**Results for carbon vacancies in crystals that contain carbon: outward shift of the neighbours and defect formation energy**

Here are 11 carbon vacancies in crystals that contain carbon. For each one we give the outward shift of the neighbours and defect formation energy, calculated with PBE in GPAW 26.7.0.

| crystal | crystal structure | defect | mean outward shift of neighbours (Å) | defect formation energy (eV) |
|---|---|---|---|---|
| SiC | wurtzite | C vacancy, +1.5% biaxial strain in the (0001) plane, cell of 35 atoms | -0.01 | 4.7 |
| Si7C | P-43m | C vacancy, cell of 31 atoms | 0.07 | 3.2 |
| WC | WC type | C vacancy, −3% biaxial strain in the (0001) plane, cell of 35 atoms | 0.01 | 2.4 |
| TaC | zinc blende | C vacancy, cell of 31 atoms | -0.08 | 2.1 |
| Si3GeSnC3 | Pmm2 | C vacancy (3-fold site), cell of 31 atoms | 0.06 | 1.7 |
| TaSiC2 | R3m | C vacancy (next to 3 Si and 1 Ta), cell of 27 atoms | -0.09 | 1.5 |
| WSiC2 | P6_3mc | C vacancy (next to 3 Si and 1 W), cell of 31 atoms | -0.16 | 1.4 |
| Hf2Ti3NbC6 | C2/m | C vacancy (next to 2 Hf, 1 Nb and 3 Ti), cell of 23 atoms | 0.07 | 1.1 |
| NbSiC2 | P6_3mc | C vacancy (next to 3 Nb and 1 Si), cell of 31 atoms | -0.12 | 0.7 |
| Si4Ge3C | P-43m | C vacancy, cell of 31 atoms | -0.25 | -0.1 |
| Ge4SnC | P3m1 | C vacancy, cell of 23 atoms | -1.19 | -2.4 |

Among the crystals that contain germanium, 3 in all, the mean outward shift of the neighbours is -0.46 Å. Among the others it is -0.04 Å. In most cases a larger outward shift of the neighbours goes with a higher defect formation energy.

The tendency does not always hold. For the C vacancy in Hf2Ti3NbC6 the outward shift of the neighbours is 0.07 Å, for the C vacancy in TaC it is -0.08 Å. The defect formation energy of the C vacancy in Hf2Ti3NbC6 is 1.1 eV, which is lower than the 2.1 eV of the C vacancy in TaC. Compare the C vacancy in Si3GeSnC3 with the C vacancy in SiC as well. For the C vacancy in Si3GeSnC3, the outward shift of the neighbours is larger: 0.06 Å against -0.01 Å. The defect formation energy of the C vacancy in Si3GeSnC3 is lower all the same, with 1.7 eV against 4.7 eV. A note on the defects: they carry no charge, and their energies assume atoms are exchanged with the pure elements.